### Calculated values: gap between filled and empty levels and maximum atomic spin moment of point defects in crystals that contain silicon

Below are 7 point defects in crystals that contain silicon with their gap between filled and empty levels and maximum atomic spin moment. The values come from calculations with HISS, run in the unnamed code.

```json
[
  {"crystal": "SiO2", "crystal structure": "C2/c", "defect": "4.17% Br", "gap between filled and empty levels (eV)": 3.4, "max. spin moment of an atom (μB)": 0.14},
  {"crystal": "In2Si2O7", "crystal structure": "C2/m", "defect": "Ge-doped, cell of 33 atoms", "gap between filled and empty levels (eV)": 1.8, "max. spin moment of an atom (μB)": 0.29},
  {"crystal": "CdSiSnO5", "crystal structure": "C2/c", "defect": "Al-doped, cell of 32 atoms", "gap between filled and empty levels (eV)": 2.1, "max. spin moment of an atom (μB)": 0.43},
  {"crystal": "Si3N4", "crystal structure": "P6_3/m", "defect": "Pd-doped, cell of 42 atoms", "gap between filled and empty levels (eV)": 2.2, "max. spin moment of an atom (μB)": 0.73},
  {"crystal": "HfSiO4", "crystal structure": "I4_1/amd", "defect": "12.5% V", "gap between filled and empty levels (eV)": 4.7, "max. spin moment of an atom (μB)": 0.95},
  {"crystal": "SiC", "crystal structure": "P6_3mc", "defect": "W-doped, cell of 32 atoms", "gap between filled and empty levels (eV)": 1.3, "max. spin moment of an atom (μB)": 0.98},
  {"crystal": "CdSiP2", "crystal structure": "I-42d", "defect": "Fe-doped, cell of 40 atoms", "gap between filled and empty levels (eV)": 2.1, "max. spin moment of an atom (μB)": 3.57}
]
```

No clear link between gap between filled and empty levels and maximum atomic spin moment appears in these data. At 4.7 eV, the gap between filled and empty levels of HfSiO4 with 12.5% V is the largest here. The gap between filled and empty levels of W-doped SiC, 1.3 eV, is the smallest. Of these crystals, 4 contain oxygen. Their mean gap between filled and empty levels is 3.0 eV, against 1.9 eV for the others.